For 9 elemental crystals, the density of states at the Fermi level and Fermi velocity were calculated in VASP with LDA. The results are tabulated here.

```
crystal        DOS at the Fermi level (states/eV per atom)  mean Fermi velocity (×10⁵ m/s)
W (bcc)                                                0.4                            8.40
Cu (P6_3/mmc)                                          0.3                           10.02
Ru (bcc)                                               1.9                            3.85
Al (hcp)                                               0.4                           15.13
Ir (fcc)                                               0.9                            8.14
Al (I4/mmm)                                            0.4                           14.97
Al (Cmcm)                                              0.4                           12.41
Ag (bcc)                                               0.3                           13.95
Fe (bcc)                                               1.0                            4.27
```

Where the density of states at the Fermi level is higher, the Fermi velocity is usually lower. Al (hcp) has a higher density of states at the Fermi level than Cu (0.4 states/eV per atom against 0.3 states/eV per atom). Its Fermi velocity is nevertheless higher: 15.13 ×10⁵ m/s against 10.02 ×10⁵ m/s. The mean Fermi velocity is 14.17 ×10⁵ m/s among the 3 crystals that contain aluminium and 8.11 ×10⁵ m/s among the others. Ru sits at the bottom in Fermi velocity with 3.85 ×10⁵ m/s. Al (hcp) sits at the top with 15.13 ×10⁵ m/s.